Computed density of states near the Fermi level, work function, mean nearest-neighbour distance and surface energy for a set of films that contain nickel

For 16 films that contain nickel, the density of states near the Fermi level, work function, mean nearest-neighbour distance and surface energy were calculated with PBE in VASP. The values are given below.

```
crystal	crystal structure	film	DOS within 0.2 eV of the Fermi level (states/eV per atom)	work function (eV)	mean nearest-neighbour distance (Å)	surface energy (J/m²)
CoNiSi2(100)	Pmn2_1	4.8 Å	0.594	4.800	2.2433	1.95
NiSi(100)	Pnma	13.0 Å	0.454	4.857	2.2871	2.11
Ni2RuSi6(100)	I4/mmm	7.8 Å	0.434	4.763	2.3295	1.25
LiNiP(100)	P4/nmm	9.3 Å	0.637	4.349	2.3345	0.91
NiSi2(111)	fluorite	12.6 Å	0.322	4.589	2.3357	1.00
TiNiSi(010)	Pnma	7.3 Å	1.063	4.435	2.3656	2.53
Ni2Ge(100)	Pnma	7.7 Å	0.715	4.623	2.3752	1.24
FeNi(100)	C2/m	8.2 Å	1.087	4.892	2.4541	2.02
Al2NiPt(100)	Pmn2_1	4.1 Å	0.527	4.697	2.4874	1.64
NiCu4(001)	C2/m	16.3 Å	0.477	4.395	2.5041	1.51
FeNiPtMo(110)	P4mm	7.6 Å	0.932	4.664	2.5045	2.26
Ta2Ni(101)	I4/mcm	5.7 Å	1.183	4.160	2.5389	2.71
Ni3Ag2Sn2(001)	C2/m	15.2 Å	0.684	4.226	2.5651	0.99
ZnNiSn2(10-10)	P-3m1	14.7 Å	0.466	4.300	2.5771	0.74
Ni3Bi4(001)	C2/m	16.6 Å	0.562	4.106	2.6777	0.41
LaZnNi(10-10)	P-62m	18.9 Å	0.796	2.752	2.7310	1.13
```

A larger work function tends to go with a smaller mean nearest-neighbour distance, though not in every case. An exception is Al2NiPt(100): its work function is larger than that of LiNiP(100) (4.697 eV against 4.349 eV), yet its mean nearest-neighbour distance is larger (2.4874 Å against 2.3345 Å). A further exception is found for FeNi(100) and Ni2RuSi6(100): FeNi(100) has the larger work function (4.892 eV against 4.763 eV), yet its mean nearest-neighbour distance is larger than that of Ni2RuSi6(100) (2.4541 Å against 2.3295 Å). The work function of FeNi(100), 4.892 eV, is the largest work function in the table. At the other end stands LaZnNi(10-10) with 2.752 eV.